Calculations with G0W0@PBEsol in VASP yielded the minimum direct gaps of 10 crystals of three elements, which are listed below. Structural relaxation had been carried out beforehand using LDA. The mean atomic mass listed in the table follows from the composition and requires no calculation.

\begin{tabular}{lrrr}
\hline
crystal & structure & mean atomic mass (u) & minimum direct gap (eV) \\
\hline
LiGaO2 & R-3m & 27.17 & 6.89 \\
AlB2N3 & P6\_3mc & 15.10 & 6.70 \\
MgTiO3 & R-3 & 24.03 & 5.94 \\
ScTaO4 & P-4m2 & 48.32 & 4.47 \\
ZrTiO4 & I-4m2 & 33.85 & 4.36 \\
BaTiO3 & Amm2 & 46.64 & 3.85 \\
InAlN2 & R-3m & 42.45 & 3.51 \\
CaZnO2 & P3m1 & 34.36 & 3.23 \\
Sc3InN4 & Cmmm & 38.21 & 1.73 \\
Si2Ge3Sn & Imm2 & 65.46 & 0.97 \\
\hline
\end{tabular}

The largest minimum direct gap in the table is that of LiGaO2, at 6.89 eV, whereas Si2Ge3Sn, at 0.97 eV, has the smallest. As a rule, though not without exceptions, crystals whose mean atomic mass is higher have a smaller minimum direct gap. Not all crystals follow this pattern. The mean atomic mass is higher for ScTaO4 (48.32 u) than for CaZnO2 (34.36 u), whereas the minimum direct gap of ScTaO4 (4.47 eV) is larger than that of CaZnO2 (3.23 eV). The trend is also broken by BaTiO3 relative to Sc3InN4: despite a higher mean atomic mass (46.64 u versus 38.21 u), BaTiO3 shows a minimum direct gap of 3.85 eV, which is larger than the 1.73 eV of Sc3InN4.